## Table of defect formation energy, maximum shift of a host atom, density of states near the Fermi level and outward shift of the neighbours for point defects in crystals that contain tellurium

For each of the 6 point defects in crystals that contain tellurium below, the defect formation energy, maximum shift of a host atom, density of states near the Fermi level and outward shift of the neighbours were calculated with PBE+D3(BJ), using GPAW 26.7.0.

| crystal | crystal structure | defect | defect formation energy (eV) | max. shift of a host atom (Å) | DOS within 0.4 eV of the Fermi level (states/eV per atom) | mean outward shift of neighbours (Å) |
|---|---|---|---|---|---|---|
| HfTeS | P-6m2 | Te-on-S antisite, cell of 24 atoms | 1.21 | 0.157 | 0.55 | 0.13 |
| TaMoTeS3 | P3m1 | Ta vacancy, cell of 23 atoms | 5.66 | 0.084 | 0.38 | 0.04 |
| W3MoTe8 | Pm | Te vacancy (site 8 of 8), cell of 23 atoms | 2.51 | 0.291 | 0.36 | 0.09 |
| HfTeSe | P3m1 | Te vacancy, cell of 26 atoms | 2.80 | 0.287 | 0.34 | 0.28 |
| Sn2TeS3 | P3m1 | S vacancy (site 1 of 3), cell of 23 atoms | 1.88 | 0.625 | 0.29 | 0.02 |
| ZnSiGe2Te2 | R3m | Te-on-Zn antisite, cell of 24 atoms | 1.13 | 1.572 | 0.23 | 0.36 |

In terms of density of states near the Fermi level, the Te-on-S antisite in HfTeS comes top with 0.55 states/eV per atom and the Te-on-Zn antisite in ZnSiGe2Te2 bottom with 0.23 states/eV per atom. On the whole, the density of states near the Fermi level tends to be lower where the maximum shift of a host atom is larger. The Te-on-S antisite in HfTeS and the Ta vacancy in TaMoTeS3 run against this trend. The maximum shift of a host atom of the Te-on-S antisite in HfTeS is larger (0.157 Å versus 0.084 Å), while its density of states near the Fermi level is higher (0.55 states/eV per atom versus 0.38 states/eV per atom). The 3 crystals that contain sulfur have a mean density of states near the Fermi level of 0.41 states/eV per atom. For the remainder the mean is 0.31 states/eV per atom.

The energies listed are for neutral defects, and the atoms removed or added are exchanged with the pure elements.